I calculated the formation energy and volume per atom of 10 crystals of 5 elements with MACE-MPA-0 in MACE and list the results in the table below. The mean atomic mass is taken from the formula of each crystal and does not come from the computations.

```
crystal,structure,mean atomic mass (u),formation energy (eV/atom),volume per atom (Å³)
ZnAl3GaCdO8,R3m,33,-2.4581,10.5
SrCaTiNbO6,F-43m,36,-3.0678,12.7
ZrHfTiSiO8,I-4m2,39,-3.3138,11.9
AlGa2InAs2N2,Pm,57,-0.2929,17.7
KLaZrBiO6,F-43m,57,-2.3990,15.5
BaSrZrHfO6,F-43m,59,-3.4426,14.8
Nb2Co2NiPtSi4,C222,67,-0.5489,13.2
ZrHfNbPb3O9,P3m1,75,-2.4793,14.8
Cd2Sn2TeSe2S,Pmm2,97,-0.4143,26.3
Ca2Pb2BiSbS,I4mm,122,-0.6368,33.1
```

In general, the volume per atom is larger where the mean atomic mass is higher, although the trend is not strict. An exception: Nb2Co2NiPtSi4 has a higher mean atomic mass than AlGa2InAs2N2 (67 u against 57 u), yet its volume per atom of 13.2 Å³ is smaller than the 17.7 Å³ of AlGa2InAs2N2. Averaged over the 6 crystals that contain oxygen, the volume per atom is 13.4 Å³. The remaining crystals average 22.6 Å³.